# A computational survey of minimum direct gap, electron affinity and ionisation energy in films with (110) faces

We report the minimum direct gap, electron affinity and ionisation energy of 11 films with (110) faces, calculated at the PW91 level with PySCF 2.15.1. The calculations employ structures relaxed in advance with PBEsol.

| crystal | crystal structure | film | minimum direct gap (eV) | electron affinity (eV) | ionisation energy (eV) |
|---|---|---|---|---|---|
| HgS(110) | zinc blende | 8.3 Å | 0.836 | 4.6 | 5.5 |
| AlP(110) | zinc blende | 9.7 Å | 1.289 | 4.8 | 5.8 |
| SnS(110) | rock salt | 8.1 Å | 0.955 | 3.7 | 4.6 |
| ZnSnAs2(110) | I-42d | 4.1 Å | 1.256 | 4.1 | 5.0 |
| SnSe2(110) | I-42d | 8.2 Å | 1.141 | 4.7 | 5.9 |
| CdS(110) | zinc blende | 6.2 Å | 1.852 | 4.0 | 5.9 |
| AlAgS2(110) | I-42d | 9.9 Å | 2.154 | 4.1 | 6.1 |
| BaS(110) | – | 11 Å, Ba at the surface | 1.640 | 2.0 | 3.6 |
| BN(110) | zinc blende | 6.4 Å | 2.619 | 4.4 | 6.6 |
| HgTe(110) | zinc blende | 9.2 Å | 0.674 | 4.2 | 4.8 |
| AgCl(110) | rock salt | 3.8 Å | 1.779 | 4.3 | 6.1 |

- Values of the minimum direct gap range from 0.674 eV for HgTe(110) to 2.619 eV for BN(110).
- A larger minimum direct gap is, for the most part, accompanied by a higher ionisation energy.
- BaS(110) and HgS(110) run counter to this tendency. The minimum direct gap of BaS(110) (1.640 eV) exceeds that of HgS(110) (0.836 eV), whereas the ionisation energy of BaS(110) (3.6 eV) is lower than that of HgS(110) (5.5 eV).